### Worked example: defect formation energy, maximum shift of a host atom and gap between filled and empty levels for point defects in crystals that contain gallium

This exercise uses calculated data for 15 point defects in crystals that contain gallium. The table gives defect formation energy, maximum shift of a host atom and gap between filled and empty levels, obtained with PBEsol in the unnamed plane-wave code.

| crystal | crystal structure | defect | defect formation energy (eV) | max. shift of a host atom (Å) | gap between filled and empty levels (eV) |
|---|---|---|---|---|---|
| AlGaInSb3 | Cm | Sb interstitial, cell of 37 atoms | 2.553 | 1.5 | 0.000 |
| NbGa2SbO8 | Cm | O vacancy (site 8 of 8), cell of 35 atoms | 5.228 | 0.3 | 1.031 |
| GaInCu2O4 | P-3m1 | Ga vacancy, cell of 31 atoms | 6.392 | 0.2 | 0.000 |
| GaAlP2 | R3m | Al vacancy, cell of 27 atoms | 3.023 | 0.6 | 0.000 |
| Ga3In3As5P | R3 | As-on-Ga antisite, cell of 24 atoms | 1.728 | 0.2 | 0.000 |
| RbGaSbH | P3m1 | Ga-on-Sb antisite, cell of 36 atoms | 1.463 | 0.1 | 0.373 |
| MgGaInO4 | R3m | In-on-Ga antisite, cell of 28 atoms | 1.421 | 0.1 | 1.982 |
| Ga3As2P | Imm2 | P-on-Ga antisite (next to 3 As and 1 P), cell of 30 atoms | 2.504 | 0.1 | 0.196 |
| AlGaIn2SbAs3 | Pm | Sb-on-Al antisite, cell of 32 atoms | 1.911 | 0.3 | 0.000 |
| Ga7InAs8 | Cm | Ga vacancy (site 6 of 7), cell of 31 atoms | 3.001 | 0.3 | 0.000 |
| Ga3Sb2As | Imm2 | Sb interstitial, cell of 31 atoms | 2.821 | 1.4 | 0.000 |
| Ga3In2N5 | R3m | Li interstitial, cell of 31 atoms | 0.355 | 0.1 | 0.000 |
| GaIn3N4 | R3m | Li interstitial, cell of 33 atoms | -0.224 | 0.1 | 0.000 |
| AlGa2N3 | P6_3mc | H interstitial, cell of 49 atoms | 2.961 | 0.5 | 0.000 |
| AlGaSbP | Cm | Al-on-Ga antisite, −1.5% biaxial strain in the (10-10) plane, cell of 36 atoms | -0.038 | 0.0 | 0.206 |

The maximum shift of a host atom and the defect formation energy go roughly hand in hand here. A larger maximum shift of a host atom generally comes with a higher defect formation energy. The Sb interstitial in AlGaInSb3 and the Ga vacancy in GaInCu2O4 run against this tendency. Although the Sb interstitial in AlGaInSb3 has the larger maximum shift of a host atom (1.5 Å, compared with 0.2 Å for the Ga vacancy in GaInCu2O4), its defect formation energy of 2.553 eV is lower than the 6.392 eV of the Ga vacancy in GaInCu2O4. For the Ga vacancy in GaInCu2O4 the defect formation energy is 6.392 eV, the highest value in the table. For the Li interstitial in GaIn3N4 it is -0.224 eV, the lowest value. Some crystals here contain oxygen, namely 3 of them. Their defect formation energy averages 4.347 eV. The rest average 1.838 eV.

We consider neutral defects only. Each energy assumes that atoms are exchanged with the pure elements.